This table covers minimum direct gaps for 8 crystals of space group P6_3mc. The numbers come from calculations. They were run in VASP with LAK. The crystal structures were relaxed beforehand with PBE+D3(BJ). The mean atomic mass is known from the formula alone. The calculations do not produce it.

```
crystal   mean atomic mass (u)  minimum direct gap (eV)
TiS2                      37.3                      0.8
HgPbTeSe                 153.6                      0.8
WTeSe                    130.1                      1.6
WSeS                      98.3                      1.9
ZrS2                      51.8                      1.9
Ga2SeS                    62.6                      2.0
SnS2                      60.9                      2.1
HfS2                      80.9                      2.4
```

One element moves down its group in TiS2 0.8 eV, ZrS2 1.9 eV, HfS2 2.4 eV. Each step raises the minimum direct gap. Sort the crystals by minimum direct gap. The mean atomic mass then shows no clear order.